**Elastic constant C11, longitudinal speed of sound and minimum optical phonon frequency of crystals that contain lead**

The elastic constant C11, longitudinal speed of sound and minimum optical phonon frequency of 16 crystals that contain lead are shown below. They were computed with VASP at the PBEsol level.

```
crystal	C11 (GPa)	longitudinal speed of sound (km/s)	min. optical phonon at Γ (cm⁻¹)
MgPbN2 (R-3m)	303.54	5.5	161.9
Pd3Pb (Cu3Au type)	212.59	4.2	96.4
PbCN2 (R-3m)	78.55	3.8	88.3
ZrPb2O6 (P-3m1)	286.12	5.1	78.6
ThPb3 (Cu3Au type)	85.30	2.8	70.8
Pb2TeS (R-3m)	89.29	3.3	55.7
MgSnPbTe3 (P3m1)	77.12	3.4	51.6
CdPb2Te3 (P-3m1)	73.02	3.0	51.0
Si5Pb (P3m1)	119.82	5.3	49.5
MgPb3 (Cu3Au type)	55.93	2.5	40.5
MgPbSeS (P-6m2)	86.49	4.0	37.8
SnPb4Se3S2 (R-3m)	96.44	3.6	34.0
MgHgPb2As4 (I-4)	61.08	3.3	28.9
PbO2 (Pa-3)	215.33	4.7	-40.1
SnPb2S3 (I4/mmm)	101.17	3.8	-45.5
SrHf2PbO6 (Fm-3m)	364.69	5.9	-171.4
```

The elastic constant C11 ranges from 55.93 GPa for MgPb3 to 364.69 GPa for SrHf2PbO6. The table shows a tendency. The higher the longitudinal speed of sound, the higher the elastic constant C11, in most cases. The tendency does not hold for PbCN2 and Pb2TeS. The longitudinal speed of sound of PbCN2 is higher: 3.8 km/s against 3.3 km/s. But its elastic constant C11 is lower: 78.55 GPa against 89.29 GPa. MgHgPb2As4 is another exception. Its longitudinal speed of sound of 3.3 km/s is higher than that of ThPb3 (2.8 km/s), yet its elastic constant C11 of 61.08 GPa is lower than the 85.30 GPa of ThPb3. The mean elastic constant C11 is 288.71 GPa for the 3 crystals that contain oxygen. It is 110.80 GPa for the rest. The phonon frequencies are given in the table. Any negative entry is an imaginary frequency. Such a frequency indicates that the structure is not stable in this form. Whether all of these crystals can be made is not shown by such calculations. Some of them exist only on paper.